The mean nearest-neighbour distance, density and cohesive energy below were calculated for 6 crystals that contain tellurium with AFQMC, using the unnamed code. The mean atomic mass column is derived from the formula, not computed.

```
crystal    structure  mean nearest-neighbour distance (Å)  density (g/cm³)  mean atomic mass (u)  cohesive energy (eV/atom)
BeTe     zinc blende                                2.437            5.087                  68.3                        3.5
MgTe       rock salt                                2.962            4.852                  76.0                        3.0
ZnTe     zinc blende                                2.637            5.678                  96.5                        2.5
CdTe     zinc blende                                2.815            5.805                 120.0                        2.3
PbTe       rock salt                                3.229            8.256                 167.4                        3.3
PbTe     zinc blende                                3.128            5.896                 167.4                        3.0
```

The largest mean nearest-neighbour distance belongs to PbTe (rock salt) at 3.229 Å, the smallest mean nearest-neighbour distance to BeTe at 2.437 Å. Crystals with a higher mean atomic mass mostly have a larger mean nearest-neighbour distance as well. One exception is ZnTe compared with MgTe: a higher mean atomic mass (96.5 u against 76.0 u), but a smaller mean nearest-neighbour distance (2.637 Å against 2.962 Å).